### The maximum shift of a host atom and density of states near the Fermi level of point defects in crystals that contain nitrogen

For 9 point defects in crystals that contain nitrogen, the maximum shift of a host atom and density of states near the Fermi level were calculated with r2SCAN, using the unnamed plane-wave code. The table collects the results.

| crystal | crystal structure | defect | max. shift of a host atom (Å) | DOS within 0.4 eV of the Fermi level (states/eV per atom) |
|---|---|---|---|---|
| ZrHf2Ti2N5 | C2/m | N vacancy (next to 3 Hf, 2 Ti and 1 Zr), cell of 29 atoms | 0.13 | 0.40 |
| MoN | P6_3mc | Mo vacancy (site 2 of 2), cell of 31 atoms | 0.13 | 0.40 |
| TaWN2 | Pmm2 | Ta-on-W antisite, cell of 32 atoms | 0.02 | 0.35 |
| WMoN2 | P3m1 | C interstitial, cell of 33 atoms | 0.26 | 0.34 |
| Ti6CN5 | C2/m | Ti vacancy (next to 6 N), cell of 23 atoms | 0.09 | 0.30 |
| TiNb3N4 | P-6m2 | O interstitial, cell of 33 atoms | 0.13 | 0.29 |
| Hf3InN4 | Pm-3m | N vacancy (next to 6 Hf), cell of 31 atoms | 0.04 | 0.23 |
| ScN | rock salt | N vacancy, cell of 31 atoms | 0.07 | 0.10 |
| NbN | WC type | O interstitial, −0.5% biaxial strain in the (0001) plane, cell of 37 atoms | 0.15 | 0.08 |

Knowing the maximum shift of a host atom of a crystal here says little about its density of states near the Fermi level.